Volume per atom, Fermi velocity and density of states near the Fermi level for crystals of three elements

This table holds calculated volume per atom, Fermi velocity and density of states near the Fermi level of 17 crystals of three elements. Method: PBE, program: GPAW 26.7.0.

```
crystal                volume per atom (Å³)  mean Fermi velocity (×10⁵ m/s)  DOS within 0.2 eV of the Fermi level (states/eV per atom)
ZnAlGe (P4mm)                         18.19                            9.99                                                      0.384
Al2CdCu (P-3m1)                       19.01                            9.91                                                      0.350
Al2CuAg (P3m1)                        15.64                            8.58                                                      0.279
AlNiCu (half-Heusler)                 14.51                            6.88                                                      0.507
NiAu2Sn (F-43m)                       17.49                            6.09                                                      0.571
SiSn2C (Pmm2)                         21.45                            6.01                                                      0.464
NiAg2Sn (Heusler)                     17.29                            5.99                                                      0.542
ZnCdTe2 (R-3m)                        26.12                            5.36                                                      0.473
MgIrP2 (R3m)                          21.00                            5.03                                                      0.494
TiVC2 (P4/mmm)                         9.59                            4.24                                                      0.435
TaNbC2 (P-3m1)                        11.82                            4.19                                                      0.461
TiAlRu2 (Heusler)                     14.12                            3.28                                                      0.906
Ta2GeC (P-4m2)                        19.01                            3.10                                                      0.641
TaAl2Ni (Heusler)                     14.79                            3.02                                                      0.851
CoNiCu (P3m1)                         11.28                            2.98                                                      1.105
VWC2 (Pmm2)                            9.96                            2.90                                                      0.751
YInPd (half-Heusler)                  24.80                            2.66                                                      1.442
```

The highest density of states near the Fermi level belongs to YInPd (1.442 states/eV per atom), the lowest to Al2CuAg (0.279 states/eV per atom). Where the Fermi velocity is higher, the density of states near the Fermi level is usually lower. An exception: NiAu2Sn has a higher Fermi velocity than TaNbC2 (6.09 ×10⁵ m/s against 4.19 ×10⁵ m/s), while its density of states near the Fermi level is higher (0.571 states/eV per atom against 0.461 states/eV per atom).